**Table of elastic constant C44, elastic constant C13 and elastic constant C33 for crystals of space group R3**

The table below lists the elastic constant C44, elastic constant C13 and elastic constant C33 of 9 crystals of space group R3. All values were calculated with r2SCAN+rVV10 in the unnamed code.

| crystal | C44 (GPa) | C13 (GPa) | C33 (GPa) |
|---|---|---|---|
| Mo3Te5Se | 11.3 | 18.5 | 31.10 |
| Hf3Te5Se | 12.3 | 8.7 | 33.57 |
| SnSb2O6 | 24.0 | 10.4 | 161.22 |
| PbSb2O6 | 50.4 | 27.3 | 184.46 |
| MgZnSn2O6 | 57.1 | 97.2 | 240.19 |
| MgHf2ZnO6 | 56.7 | 96.4 | 242.29 |
| YSc2AlO6 | 87.3 | 119.9 | 266.80 |
| YScAl2O6 | 89.9 | 118.4 | 270.83 |
| MgZnGe2O6 | 65.3 | 97.9 | 300.47 |

The elastic constant C44 ranges from 11.3 GPa for Mo3Te5Se to 89.9 GPa for YScAl2O6. The elastic constant C44 and the elastic constant C13 tend to go together in this table: a higher elastic constant C44 usually comes with a higher elastic constant C13. The trend does not hold for Hf3Te5Se and Mo3Te5Se. The elastic constant C44 is 12.3 GPa for Hf3Te5Se and 11.3 GPa for Mo3Te5Se, while the elastic constant C13 is 8.7 GPa and 18.5 GPa respectively, so the elastic constant C13 of Hf3Te5Se is lower.